The table below lists the mean nearest-neighbour distance, band gap and net spin moment per atom of 7 crystals that contain zinc, all calculated with PBEsol in SIESTA.

```
crystal,structure,mean nearest-neighbour distance (Å),band gap (eV),net moment per atom (μB)
Mn3Zn2Au,Cmmm,2.64,0.00,1.7
MnZn,CsCl type,2.54,0.00,1.4
Mn2ZnTe4,spinel,2.67,0.00,1.1
MnZn3,Cmmm,2.63,0.00,0.6
ZnNi3O4,Pm-3m,2.08,0.00,0.4
Sr2ZnReO6,Fm-3m,2.10,0.00,0.1
Zn5CuO6,P3m1,1.96,0.00,0.0
```

Of the crystals in the table, Mn2ZnTe4 has the largest mean nearest-neighbour distance, at 2.67 Å, and Zn5CuO6 has the smallest mean nearest-neighbour distance, at 1.96 Å. On the whole, the mean nearest-neighbour distance goes up with the net spin moment per atom: where the net spin moment per atom is larger, the mean nearest-neighbour distance tends to be larger too. The tendency does not hold everywhere. Compare Mn3Zn2Au and Mn2ZnTe4: the net spin moment per atom is 1.7 μB for Mn3Zn2Au and 1.1 μB for Mn2ZnTe4, while the mean nearest-neighbour distance is 2.64 Å for Mn3Zn2Au and 2.67 Å for Mn2ZnTe4, so the mean nearest-neighbour distance of Mn3Zn2Au is smaller. The band gaps here come from PBEsol, which usually gives smaller values than those measured.